## Crystals of space group P-6m2: net spin moments per atom

The net spin moments per atom of 9 crystals of space group P-6m2 in this table come from PBEsol calculations in CP2K. Structures had been relaxed with rev-vdW-DF2 before these calculations. The mean atomic mass follows directly from the composition and was not calculated.

| crystal | mean atomic mass (u) | net moment per atom (μB) |
|---|---|---|
| VPtTe2Se2 | 110 | 0.104 |
| VWTe2Se2 | 108 | 0.160 |
| NbVTe2Se2 | 93 | 0.162 |
| VReTe2S2 | 93 | 0.135 |
| VWSe4 | 92 | 0.147 |
| NbReSe2S2 | 84 | 0.053 |
| ReWS4 | 83 | 0.032 |
| VWS4 | 61 | 0.111 |
| Cu2NCl | 44 | 0.207 |

The largest net spin moment per atom belongs to Cu2NCl (0.207 μB), the smallest to ReWS4 (0.032 μB). In this table the mean atomic mass and the net spin moment per atom show no clear relation. Averaged over the 3 crystals that contain rhenium, the net spin moment per atom is 0.073 μB. The remaining crystals average 0.148 μB.